**Overview of band gaps in crystals with the wurtzite structure**

Quantum ESPRESSO 7.5 calculations at the TPSS level provide the band gaps listed here for 11 crystals with the wurtzite structure. The crystal structures had been relaxed with PBEsol before these calculations. The column for mean atomic mass is derived from the formula alone.

| crystal | band gap (eV) | mean atomic mass (u) |
|---|---|---|
| BN | 5.29 | 12 |
| BeO | 7.76 | 13 |
| SiC | 2.38 | 20 |
| AlN | 4.28 | 20 |
| MgS | 3.72 | 28 |
| LiBr | 5.32 | 43 |
| ZnS | 2.49 | 49 |
| CuBr | 0.78 | 72 |
| CdS | 1.42 | 72 |
| CuI | 1.53 | 95 |
| HfN | 0.00 | 96 |

In most cases, the crystals whose mean atomic mass is higher have a smaller band gap. LiBr and SiC go against this tendency. The mean atomic mass of LiBr is higher (43 u against 20 u), but its band gap is larger (5.32 eV against 2.38 eV). Of all entries, BeO has the largest band gap, at 7.76 eV, and HfN the smallest, at 0.00 eV.